Each row of the table is one of 11 crystals of three elements. The columns give shear modulus and density, calculated with r2SCAN+rVV10 and the unnamed program.

| crystal | shear modulus (GPa) | density (g/cm³) |
|---|---|---|
| MgSiP2 (I-42d) | 36.88 | 2.3 |
| ZrZnF6 (Fm-3m) | 33.80 | 3.5 |
| Al2CdS4 (spinel) | 35.95 | 3.6 |
| Sc5AlN6 (P-6m2) | 76.90 | 3.6 |
| CrCu2S4 (P-42m) | 18.50 | 3.7 |
| GeSnTe (P2_1/m) | 14.60 | 5.6 |
| CdPbI4 (R-3m) | 7.57 | 5.9 |
| CdPbI4 (P3m1) | 7.68 | 5.9 |
| GePbSe2 (R3m) | 15.63 | 6.6 |
| SnPbO3 (Cmcm) | 52.27 | 9.0 |
| PtSeO (P3m1) | 50.44 | 10.7 |

The shear modulus ranges from 7.57 GPa for CdPbI4 (R-3m) to 76.90 GPa for Sc5AlN6. So Sc5AlN6 has the highest value, and CdPbI4 (R-3m) has the lowest. Sorting by the shear modulus does not put the density in any clear order. The two quantities appear unrelated here. The mean shear modulus depends on the group. It is 17.07 GPa for the 3 crystals that contain cadmium. It is 37.38 GPa for those that do not.